Maximum atomic spin moments of crystals with the Heusler structure

For 6 crystals with the Heusler structure, the maximum atomic spin moments given here were computed at the RPBE level using GPAW 26.7.0. Structural relaxation was carried out beforehand with PBE, and the resulting structures were used without further change. The mean atomic mass requires no calculation beyond the chemical formula of each crystal.

| crystal | max. spin moment of an atom (μB) | mean atomic mass (u) |
|---|---|---|
| MnGaNi2 | 3.35 | 60.5 |
| TiMnCo2 | 3.08 | 55.2 |
| MnNi2Sn | 3.53 | 72.8 |
| FeCo2Si | 2.79 | 50.4 |
| MnCo2Sb | 3.40 | 73.6 |
| Mn2CdHg | 3.70 | 105.7 |

Among the crystals listed, Mn2CdHg has the largest maximum atomic spin moment, at 3.70 μB, while FeCo2Si has the smallest, at 2.79 μB. The maximum atomic spin moments and mean atomic masses broadly follow each other: where the maximum atomic spin moment is larger, the mean atomic mass is mostly higher too. A case that does not fit is the comparison of MnNi2Sn (maximum atomic spin moment 3.53 μB, mean atomic mass 72.8 u) with MnCo2Sb (maximum atomic spin moment 3.40 μB, mean atomic mass 73.6 u), where the larger maximum atomic spin moment is accompanied by a lower mean atomic mass.